The table below lists the maximum atomic spin moment and gap between filled and empty levels of 8 point defects in crystals that contain selenium, all calculated with PBE in SIESTA 5.4.2. Before these calculations, each structure was relaxed with another method, r2SCAN.

| crystal | crystal structure | defect | max. spin moment of an atom (μB) | gap between filled and empty levels (eV) |
|---|---|---|---|---|
| NaCrSe2 | R-3m | Cd-doped, cell of 28 atoms | 3.148 | 0.19 |
| KFeSe2 | C2/c | Se vacancy, cell of 31 atoms | 3.078 | 0.37 |
| ZnAlInSe4 | I-4 | N-doped, cell of 35 atoms | 0.693 | 0.13 |
| Na2SeO4 | Fddd | Se-on-Na antisite, cell of 28 atoms | 0.680 | 0.55 |
| Ge2Se3S | C2 | 16.7% As | 0.640 | 0.11 |
| Mg2Cd2Te3Se | C2 | Bi-doped, cell of 32 atoms | 0.564 | 0.08 |
| PtSn3SeS7 | R3m | As-doped, cell of 48 atoms | 0.479 | 0.09 |
| Mg5Te3Se2 | C2/m | Te vacancy (site 2 of 2), cell of 39 atoms | 0.000 | 0.00 |

The maximum atomic spin moment ranges from 0.000 μB for the Te vacancy in Mg5Te3Se2 up to 3.148 μB for Cd-doped NaCrSe2. Crystals with a larger gap between filled and empty levels tend to have a larger maximum atomic spin moment as well. One exception is the Se-on-Na antisite in Na2SeO4. Its gap between filled and empty levels of 0.55 eV is larger than the 0.19 eV of Cd-doped NaCrSe2, but its maximum atomic spin moment, at 0.680 μB, is smaller than that of Cd-doped NaCrSe2, at 3.148 μB.